# Results: shear modulus, effective electron mass and refractive index of crystals of four elements

All 8 crystals of four elements in the table were calculated in the unnamed code with r2SCAN+D3(BJ), and the shear modulus, effective electron mass and refractive index given are the resulting values.

| crystal | structure | shear modulus (GPa) | electron mass (mₑ) | long-wavelength refractive index |
|---|---|---|---|---|
| PH13C16O2 | P-1 | 5.7 | 2.227 | 1.924 |
| K2MgZnF6 | Fm-3m | 46.1 | 0.530 | 1.460 |
| Sc3GaIn2N6 | R3 | 53.1 | 0.213 | 2.502 |
| Sc3Ga2InN6 | R3 | 58.3 | 0.221 | 2.483 |
| YScGaN3 | P3m1 | 87.8 | 0.379 | 2.910 |
| AlGaInN3 | Cc | 96.8 | 0.209 | 2.336 |
| YScInN3 | P3m1 | 114.3 | 0.489 | 2.860 |
| YScAlN3 | P3m1 | 127.0 | 0.307 | 2.843 |

Broadly speaking, crystals whose shear modulus is higher mostly have a higher refractive index too. One exception is AlGaInN3 against Sc3GaIn2N6: AlGaInN3 has the higher shear modulus (96.8 GPa against 53.1 GPa), yet its refractive index is lower, at 2.336 compared with 2.502. YScAlN3 and YScGaN3 go against the tendency as well. With 127.0 GPa, YScAlN3 has the higher shear modulus (the figure for YScGaN3 is 87.8 GPa), but at 2.843 its refractive index is lower than that of YScGaN3, 2.910. The shear modulus is highest for YScAlN3 and lowest for PH13C16O2, at 127.0 GPa and 5.7 GPa respectively. Replacing one element by the one below it in its group gives the series YScAlN3 127.0 GPa, YScGaN3 87.8 GPa, YScInN3 114.3 GPa, and the shear modulus follows no consistent direction.